This table gives calculated values of the minimum direct gap and ionisation energy for 7 films that contain indium, obtained with PBE in PySCF. Structural relaxation preceded the calculations and was done with LDA.

| crystal | crystal structure | film | minimum direct gap (eV) | ionisation energy (eV) |
|---|---|---|---|---|
| In5Bi2Sb3(110) | – | 11 Å, Bi at the surface | 0.587 | 4.1 |
| In5Sb3As2(110) | – | 11 Å, As at the surface | 0.541 | 4.5 |
| In5Sb3P2(110) | – | 11 Å, P at the surface | 0.387 | 4.7 |
| InAs(110) | zinc blende | 8.5 Å | 0.943 | 4.8 |
| AlIn2Sb3(11-20) | P3m1 | 4.5 Å | 1.411 | 4.8 |
| InSb(11-20) | wurtzite | 6.8 Å | 1.047 | 4.8 |
| AgInTe2(110) | I-42d | 9.0 Å | 1.127 | 5.0 |

There is a general tendency for the ionisation energy to be higher where the minimum direct gap is larger. The tendency does not hold for In5Bi2Sb3(110) and In5Sb3P2(110). The minimum direct gap of In5Bi2Sb3(110), 0.587 eV, is larger than that of In5Sb3P2(110), 0.387 eV, but its ionisation energy, 4.1 eV, is lower than the 4.7 eV of In5Sb3P2(110).